Calculated change in volume per atom, distance to the site's neighbours and maximum atomic spin moment of point defects in crystals that contain aluminium

In this example we look at 8 point defects in crystals that contain aluminium. For each of them the table gives the change in volume per atom, distance to the site's neighbours and maximum atomic spin moment, all calculated with r2SCAN using VASP.

| crystal | crystal structure | defect | change in volume (%) | mean distance to neighbours (Å) | max. spin moment of an atom (μB) |
|---|---|---|---|---|---|
| AlGaO3 | R32 | 12.5% Zn | 1.32 | 2.05 | 0.11 |
| AlN | wurtzite | 12.5% C | 2.28 | 1.95 | 0.34 |
| Ti3Al2W3C4 | P-3m1 | 16.7% Fe | -0.15 | 2.91 | 3.10 |
| AlGaB4N6 | Pm | Si-doped, cell of 24 atoms | 4.09 | 1.78 | 0.08 |
| Al3GaO6 | R3 | 16.7% Sn | 6.42 | 2.20 | 0.33 |
| AlF3 | R-3c | Cd-doped, cell of 32 atoms | 3.30 | 2.10 | 0.18 |
| Al3Ga2InN6 | Cm | C-doped, cell of 36 atoms | 0.63 | 2.04 | 0.32 |
| AlNi | P3m1 | 8.33% Fe | 0.76 | 2.61 | 3.08 |

As a rule of thumb for this table, a larger maximum atomic spin moment mostly comes with a larger distance to the site's neighbours, even if not every pair of crystals follows it. We should not expect the rule to hold for every pair. For AlN with 12.5% C and Cd-doped AlF3, the maximum atomic spin moment values are 0.34 μB and 0.18 μB, so AlN with 12.5% C has the larger one, but the distance to the site's neighbours values are 1.95 Å and 2.10 Å, and the distance to the site's neighbours of AlN with 12.5% C is smaller. It can also help to split the table into groups. The 4 crystals that contain gallium have a mean maximum atomic spin moment of 0.21 μB, while the rest have a mean of 1.68 μB. Reading down the column, we find that the maximum atomic spin moment is largest for Ti3Al2W3C4 with 16.7% Fe, at 3.10 μB, and smallest for Si-doped AlGaB4N6, at 0.08 μB.